The table below lists 7 crystals of space group P3m1. For each crystal it gives the density, volume per atom, formation energy and electronic permittivity. All values were calculated with PBEsol in VASP.

```
crystal,density (g/cm³),volume per atom (Å³),formation energy (eV/atom),electronic relative permittivity
Zn3BeTe4,5.6,26.48,-0.36,8.38
Ca2Zn2SeS3,3.2,25.35,-1.22,5.27
LaYS3,4.5,23.99,-2.10,7.45
MgZn3Se4,4.8,23.30,-0.79,6.64
ZnBeSe2,4.9,19.64,-0.69,6.60
CsKGeF6,3.8,17.34,-2.78,2.10
YAl2N3,4.0,12.73,-1.30,6.16
```

Which crystal has the highest formation energy? The answer is Zn3BeTe4, with −0.36 eV/atom. The lowest formation energy is found for CsKGeF6, with −2.78 eV/atom. There is a tendency in the table. Crystals with a higher density generally show a higher formation energy. It holds for most crystals, but not necessarily for all. Not every crystal follows this trend. Compare LaYS3 with Ca2Zn2SeS3. LaYS3 has the higher density of the two, 4.5 g/cm³ against 3.2 g/cm³. Yet its formation energy is lower, −2.10 eV/atom against −1.22 eV/atom.